# Densities of states near the Fermi level in a set of crystals of space group P3m1

This table collects r2SCAN results for the densities of states near the Fermi level of 18 crystals of space group P3m1. I performed the calculations with the unnamed plane-wave code. The geometries come from an earlier relaxation with rVV10, not from the method used for the properties. The column of mean atomic masses reflects only the composition given by each formula, not the calculations.

| crystal | DOS within 0.2 eV of the Fermi level (states/eV per atom) | mean atomic mass (u) |
|---|---|---|
| AlBPN | 0.197 | 21 |
| AlBP2 | 0.274 | 25 |
| AlBAsN | 0.134 | 32 |
| AlBSbN | 0.158 | 43 |
| Si3Ge2Sn2C3 | 0.140 | 50 |
| AlGaSbN | 0.271 | 58 |
| Mg2FeBr5Cl | 0.318 | 60 |
| Ga3InSbN3 | 0.120 | 61 |
| Nb3GeSnC3 | 0.446 | 63 |
| Pt2Si3Sn2C3 | 0.261 | 75 |
| NbMoSe3S | 0.457 | 76 |
| Si3Sn2Pb2C3 | 0.340 | 77 |
| MoSnSe3S | 0.325 | 81 |
| GaGe2SbTe5 | 0.260 | 108 |
| InGe2SbTe5 | 0.283 | 113 |
| TaMoTe3S | 0.567 | 115 |
| ReMoTe3S | 0.663 | 116 |
| MoSnTe4 | 0.714 | 121 |

In general, the mean atomic mass is higher where the density of states near the Fermi level is higher, although the trend is not strict. An exception is found for AlBP2 and Ga3InSbN3: the density of states near the Fermi level of AlBP2 is higher (0.274 states/eV per atom against 0.120 states/eV per atom), yet its mean atomic mass is lower (25 u against 61 u). Down the group, the density of states near the Fermi level follows no single direction: AlBPN 0.197 states/eV per atom, AlBAsN 0.134 states/eV per atom, AlBSbN 0.158 states/eV per atom. I find a mean density of states near the Fermi level of 0.545 states/eV per atom for the 5 crystals that contain molybdenum, and of 0.246 states/eV per atom for all others. The density of states near the Fermi level ranges from 0.120 states/eV per atom for Ga3InSbN3 to 0.714 states/eV per atom for MoSnTe4.

Calculations of this type leave open whether each crystal can be made. Several of them are known only on paper.